### Crystals of space group P4/mmm that contain nitrogen: volume per atom and density

PBE calculations in VASP gave the volume per atom and density listed here for 8 crystals of space group P4/mmm that contain nitrogen. The mean atomic mass column is derived from the formula, not computed.

| crystal | volume per atom (Å³) | mean atomic mass (u) | density (g/cm³) |
|---|---|---|---|
| B2N3O | 8.18 | 13.3 | 2.7 |
| Al3BN2 | 9.45 | 20.0 | 3.5 |
| Ca3Zr3N2 | 21.72 | 52.7 | 4.0 |
| YAl2N3 | 12.26 | 30.8 | 4.2 |
| ZrAl3N4 | 9.74 | 28.5 | 4.9 |
| Ti2NO | 9.70 | 31.4 | 5.4 |
| GaIn2N | 18.09 | 78.3 | 7.2 |
| DyRhN2 | 11.57 | 73.4 | 10.5 |

Of all entries, DyRhN2 has the highest density (10.5 g/cm³) and B2N3O the lowest density (2.7 g/cm³). A higher density tends to go with a higher mean atomic mass. ZrAl3N4 goes against this: its density is higher than that of Ca3Zr3N2 (4.9 g/cm³ against 4.0 g/cm³), yet its mean atomic mass is lower (28.5 u against 52.7 u). The lower density of Ca3Zr3N2 comes from its larger volume per atom: 21.72 Å³, against 9.74 Å³ for ZrAl3N4. This outweighs its heavier atoms.